### Calculated density of states near the Fermi level and density of crystals of space group Cmmm that contain silver

Here we compare 11 crystals of space group Cmmm that contain silver in terms of their density of states near the Fermi level and density. The values were computed with PBEsol, using Quantum ESPRESSO.

| crystal | DOS within 0.2 eV of the Fermi level (states/eV per atom) | density (g/cm³) |
|---|---|---|
| GaAg | 0.27 | 8.809 |
| AlAg | 0.27 | 6.773 |
| InAg | 0.28 | 9.227 |
| Al3Ag | 0.35 | 4.819 |
| Ti2AlCo4Ag | 0.44 | 7.841 |
| AgW3 | 0.61 | 17.233 |
| Mn3Zn4Ag | 0.65 | 8.248 |
| AgIr | 1.04 | 16.231 |
| AgRu | 1.29 | 11.455 |
| AgRu3 | 1.34 | 12.165 |
| AgIr3 | 1.55 | 19.528 |

As a rule, crystals with a higher density of states near the Fermi level also tend to have a higher density, though the tendency is not strict. The tendency breaks down for AgRu and AgW3: AgRu has the higher density of states near the Fermi level of the two (1.29 states/eV per atom against 0.61 states/eV per atom), yet its density (11.455 g/cm³) is lower than that of AgW3 (17.233 g/cm³). A further exception involves Al3Ag and GaAg: Al3Ag has the higher density of states near the Fermi level (0.35 states/eV per atom against 0.27 states/eV per atom), yet its density is lower than that of GaAg (4.819 g/cm³ against 8.809 g/cm³). Of the crystals in the table, AgIr3 has the highest density, at 19.528 g/cm³, and Al3Ag the lowest, at 4.819 g/cm³.